So far, 11 point defects in crystals that contain silver have been calculated with MACE-MPA-0 in MACE, and their change in volume per atom and distance to the site's neighbours are listed in the table.

| crystal | crystal structure | defect | change in volume (%) | mean distance to neighbours (Å) |
|---|---|---|---|---|
| In7Ag4Bi | Amm2 | 3.57% Cd | -0.29 | 3.440 |
| CuAgHgI4 | P222 | Sb-doped, cell of 28 atoms | 2.22 | 3.003 |
| AlCuAg | Imm2 | 11.1% Cd | 1.73 | 2.900 |
| CdAg | CsCl type | 12.5% Li | -0.63 | 2.897 |
| Zn3Ag3Sn2 | Pmm2 | Al-doped, cell of 32 atoms | -1.81 | 2.889 |
| InCuAgPt | Pmmm | 25% Zn | 0.71 | 2.866 |
| BaAg5 | P6/mmm | 6.67% Zn, −0.8% biaxial strain in the (0001) plane | -0.83 | 2.853 |
| NiCuAgSn | Pmm2 | 12.5% In | -0.06 | 2.810 |
| Cu3Ag | C2/m | 5.56% Pd | 1.13 | 2.702 |
| SrAgN | P4_2/mmc | C-doped, cell of 24 atoms | 1.05 | 2.055 |
| AgCSN | Pnnm | 6.25% Se | 0.57 | 1.823 |

The largest distance to the site's neighbours in the table belongs to In7Ag4Bi with 3.57% Cd, at 3.440 Å, and the smallest to AgCSN with 6.25% Se, at 1.823 Å. Here, change in volume per atom seems unrelated to distance to the site's neighbours.